### Effective hole mass and minimum direct gap for crystals that contain lead

We calculated effective hole mass and minimum direct gap for 11 crystals that contain lead. The method was LAK. The program was VASP 6.6.1. The results are listed below. The structures used here come from an earlier relaxation with PBE. The mean atomic mass is not a result of the calculations. It follows from the formula.

| crystal | structure | mean atomic mass (u) | hole mass (mₑ) | minimum direct gap (eV) |
|---|---|---|---|---|
| CdPbTeSe | R3m | 131.55 | 0.49 | 1.464 |
| Ti3SnPb2O9 | P4/mmm | 54.71 | 0.53 | 1.815 |
| Hf3SnPb2O9 | P4/mmm | 80.84 | 0.55 | 2.754 |
| HgPb3Se4 | R-3m | 142.26 | 0.58 | 1.045 |
| HfTiPb2O6 | Amm2 | 73.68 | 0.58 | 3.385 |
| Zr2TiPb3O9 | Amm2 | 66.39 | 0.62 | 3.478 |
| HfTiPb2O6 | R3m | 73.68 | 0.70 | 3.338 |
| TiSnPb2O6 | R3m | 67.70 | 0.90 | 3.233 |
| Ca2PbCl6 | P-3m1 | 55.56 | 1.36 | 4.757 |
| SiGePbO6 | P2 | 44.88 | 2.94 | 1.963 |
| Ca2PbF6 | P-3m1 | 44.59 | 4.61 | 5.526 |

Crystals with a higher mean atomic mass mostly have a smaller effective hole mass. Compare HfTiPb2O6 (R3m) with Ti3SnPb2O9. The mean atomic mass of HfTiPb2O6 (R3m), 73.68 u, is higher than the 54.71 u of Ti3SnPb2O9. The effective hole mass of HfTiPb2O6 (R3m), 0.70 mₑ, is larger than the 0.53 mₑ of Ti3SnPb2O9. This goes against the tendency. Compare SiGePbO6 with Ca2PbF6. Their mean atomic masses nearly match, at 44.88 u and 44.59 u. Their effective hole masses do not, at 2.94 mₑ and 4.61 mₑ. The effective hole mass ranges from 0.49 mₑ for CdPbTeSe to 4.61 mₑ for Ca2PbF6.